This file holds volume per atom and band gap for 10 crystals that contain sodium. The values come from r2SCAN calculations run in VASP 6.6.1. The mean atomic mass is given by the formula of each crystal. It is not a result of the calculations.

| crystal | volume per atom (Å³) | mean atomic mass (u) | band gap (eV) |
|---|---|---|---|
| NaZnCl3 (cubic perovskite) | 22.93 | 39 | 2.35 |
| NaI (P6_3/mmc) | 41.03 | 75 | 4.19 |
| NaSnI3 (cubic perovskite) | 47.70 | 104 | 0.42 |
| NaH (P6_3/mmc) | 16.23 | 12 | 3.68 |
| NaFe2P2 (P-3m1) | 15.65 | 39 | 0.00 |
| NaMgI3 (cubic perovskite) | 38.79 | 86 | 1.79 |
| NaCl (zinc blende) | 29.24 | 29 | 5.57 |
| NaSrI3 (cubic perovskite) | 52.37 | 98 | 3.10 |
| Na2S (antifluorite) | 22.92 | 26 | 3.11 |
| NaCl (P6_3/mmc) | 26.66 | 29 | 5.47 |

The volume per atom is largest for NaSrI3 and smallest for NaFe2P2. The values are 52.37 Å³ and 15.65 Å³. Crystals with a higher mean atomic mass mostly have a larger volume per atom as well. There are exceptions.

The trend does not hold for NaZnCl3 and NaCl (zinc blende). Mean atomic mass: 39 u for NaZnCl3, 29 u for NaCl (zinc blende). Volume per atom: 22.93 Å³ for NaZnCl3, 29.24 Å³ for NaCl (zinc blende). So NaZnCl3 has the higher mean atomic mass, but its volume per atom is smaller. This also happens for NaFe2P2 and Na2S. NaFe2P2 has a higher mean atomic mass than Na2S (39 u vs. 26 u). Its volume per atom is still smaller than that of Na2S (15.65 Å³ vs. 22.92 Å³). For the 4 crystals that contain iodine, the volume per atom averages 44.97 Å³. For the remaining crystals it averages 22.27 Å³.